Here we compare 7 crystals of four elements. We calculate their Young's modulus, elastic constant C12, elastic constant C44 and density with vdW-DF-cx, using SIESTA.

| crystal | structure | Young's modulus (GPa) | C12 (GPa) | C44 (GPa) | density (g/cm³) |
|---|---|---|---|---|---|
| BaCaNb2O6 | Fm-3m | 235 | 94.8 | 68.0 | 5.7 |
| Rb2NaYF6 | Fm-3m | 55 | 15.9 | 17.9 | 3.7 |
| CdHgSeS | P3m1 | 35 | 59.4 | 9.6 | 6.6 |
| SrCdSnH2 | P3m1 | 70 | 40.4 | 32.3 | 5.7 |
| ZnAg2SnS4 | I-42m | 45 | 55.0 | 22.6 | 4.8 |
| GaIn3Sb2As2 | R3m | 54 | 40.1 | 21.4 | 5.4 |
| Al3CuP2Se2 | P-4m2 | 87 | 37.5 | 41.7 | 3.5 |

The density and the elastic constant C12 mostly go up together in this table. The tendency fails for Rb2NaYF6 against Al3CuP2Se2: the density of Rb2NaYF6 is higher (3.7 g/cm³ versus 3.5 g/cm³), and still its elastic constant C12 is lower (15.9 GPa versus 37.5 GPa).

Whether all of these crystals can be made remains open, since calculations of this kind do not settle it. Some exist only on paper.